The table below gives the effective hole mass, refractive index and maximum zone-centre phonon frequency without LO shift of 9 crystals that contain oxygen, all calculated with PBEsol in VASP.

| crystal | hole mass (mₑ) | long-wavelength refractive index | max. phonon at Γ, no LO shift (cm⁻¹) |
|---|---|---|---|
| HfSnO4 (Pmma) | 3.8 | 1.732 | 952 |
| SrBiSbO6 (P312) | 3.7 | 2.002 | 627 |
| Ti3SiO8 (Cmmm) | 2.3 | 2.641 | 820 |
| Ta2O5 (Pmmn) | 2.2 | 2.343 | 996 |
| LuYV2O8 (I-4) | 2.0 | 2.286 | 827 |
| YAsO4 (I4_1/a) | 1.7 | 2.020 | 801 |
| Ca2HfTiO6 (P4/mmm) | 1.4 | 2.295 | 834 |
| ZrTiSn2O6 (P4mm) | 0.5 | 2.643 | 826 |
| CaPbO2 (Pmma) | 0.3 | 2.687 | 326 |

On the whole, the effective hole mass is smaller where the refractive index is higher. Compare Ti3SiO8 with YAsO4: refractive index 2.641 against 2.020, effective hole mass 2.3 mₑ against 1.7 mₑ. The refractive index of Ti3SiO8 is higher, and still its effective hole mass is larger. HfSnO4 has the largest effective hole mass in the table (3.8 mₑ). The smallest effective hole mass belongs to CaPbO2 (0.3 mₑ).